## Calculated substitution energy and distance to the site's neighbours of point defects in crystals that contain nickel

For 11 point defects in crystals that contain nickel, the table gives the substitution energy and distance to the site's neighbours as obtained from PBEsol calculations carried out with VASP 6.6.1.

| crystal | crystal structure | defect | substitution energy (eV) | mean distance to neighbours (Å) |
|---|---|---|---|---|
| KNiF3 | cubic perovskite | Ba-doped, cell of 30 atoms | -2.18 | 2.792 |
| MgNi | CsCl type | Au-doped, cell of 32 atoms | -0.83 | 2.686 |
| MnAl2Ni3 | P4/mmm | Ga-doped, cell of 24 atoms | 1.73 | 2.607 |
| AlCo2Ni | I4/mmm | Pt-doped, cell of 32 atoms | -0.31 | 2.554 |
| LaZnNi | P-62m | Fe-doped, cell of 27 atoms | 1.15 | 2.537 |
| NiCu | P4/mmm | Co-doped, cell of 32 atoms | 0.41 | 2.481 |
| CoNi3Si8 | Pm-3m | Al-doped, cell of 24 atoms | 3.36 | 2.475 |
| MgGaNi2 | Heusler | Mn-doped, cell of 32 atoms | 0.18 | 2.455 |
| CoNi2Si6 | Immm | Mn-doped, cell of 36 atoms | 0.70 | 2.303 |
| Ni3S4 | Fd-3m | Mn-doped, cell of 28 atoms | -0.23 | 2.085 |
| NiO | R-3m | Cr-doped, cell of 28 atoms | -1.45 | 2.007 |

No clear trend links the substitution energy to the distance to the site's neighbours among the entries listed.

The defects considered here are neutral, and their energies refer to atoms exchanged with the pure elements.